# Calculated maximum atomic spin moment and band gap of crystals that contain rhenium

For 6 crystals that contain rhenium, the maximum atomic spin moment and band gap were calculated with RPBE, using SIESTA, and the results are collected in the following table. Before the values were computed, the structures were relaxed with PBE.

```
crystal    structure  max. spin moment of an atom (μB)  band gap (eV)
K2ReI3Cl3       Fmm2                              2.26            0.8
K2ReCl6        Fm-3m                              2.22            1.1
K2ReICl5        I4mm                              2.24            1.1
K2ReI6         Fm-3m                              2.28            0.9
TaCoRe          P3m1                              1.74            0.0
K2ReI4Cl2     I4/mmm                              2.27            0.7
```

For the crystals listed here, the band gap cannot be predicted from the maximum atomic spin moment in any clear way.